Here we collect 8 films that contain arsenic. For each, the density of states near the Fermi level, band gap and mean nearest-neighbour distance were calculated with PBEsol, using GPAW.

```json
[
  {"crystal": "NiAs(11-20)", "crystal structure": "–", "film": "7 Å, Ni at the surface", "DOS within 0.2 eV of the Fermi level (states/eV per atom)": 0.6, "band gap (eV)": 0.000, "mean nearest-neighbour distance (Å)": 2.329},
  {"crystal": "GaCuPtAs(11-20)", "crystal structure": "P3m1", "film": "7.6 Å", "DOS within 0.2 eV of the Fermi level (states/eV per atom)": 0.4, "band gap (eV)": 0.000, "mean nearest-neighbour distance (Å)": 2.406},
  {"crystal": "NbAsP(100)", "crystal structure": "C2/m", "film": "7.9 Å", "DOS within 0.2 eV of the Fermi level (states/eV per atom)": 0.4, "band gap (eV)": 0.000, "mean nearest-neighbour distance (Å)": 2.424},
  {"crystal": "TaNb3AsP3(010)", "crystal structure": "Cm", "film": "5.0 Å", "DOS within 0.2 eV of the Fermi level (states/eV per atom)": 0.7, "band gap (eV)": 0.000, "mean nearest-neighbour distance (Å)": 2.442},
  {"crystal": "SrRu2As2(100)", "crystal structure": "I4/mmm", "film": "4.2 Å", "DOS within 0.2 eV of the Fermi level (states/eV per atom)": 0.8, "band gap (eV)": 0.000, "mean nearest-neighbour distance (Å)": 2.529},
  {"crystal": "AlAs(001)", "crystal structure": "rock salt", "film": "15.8 Å", "DOS within 0.2 eV of the Fermi level (states/eV per atom)": 0.4, "band gap (eV)": 0.000, "mean nearest-neighbour distance (Å)": 2.576},
  {"crystal": "HfVAs(001)", "crystal structure": "–", "film": "7 Å, As at the surface", "DOS within 0.2 eV of the Fermi level (states/eV per atom)": 0.6, "band gap (eV)": 0.000, "mean nearest-neighbour distance (Å)": 2.631},
  {"crystal": "YAs(001)", "crystal structure": "rock salt", "film": "14.6 Å", "DOS within 0.2 eV of the Fermi level (states/eV per atom)": 0.1, "band gap (eV)": 0.000, "mean nearest-neighbour distance (Å)": 2.839}
]
```

Knowing the mean nearest-neighbour distance of a crystal here tells us little about its density of states near the Fermi level. The mean nearest-neighbour distance of NbAsP(100) (2.424 Å) is close to that of TaNb3AsP3(010) (2.442 Å). Their density of states near the Fermi level, however, is quite different, 0.4 states/eV per atom for NbAsP(100) and 0.7 states/eV per atom for TaNb3AsP3(010).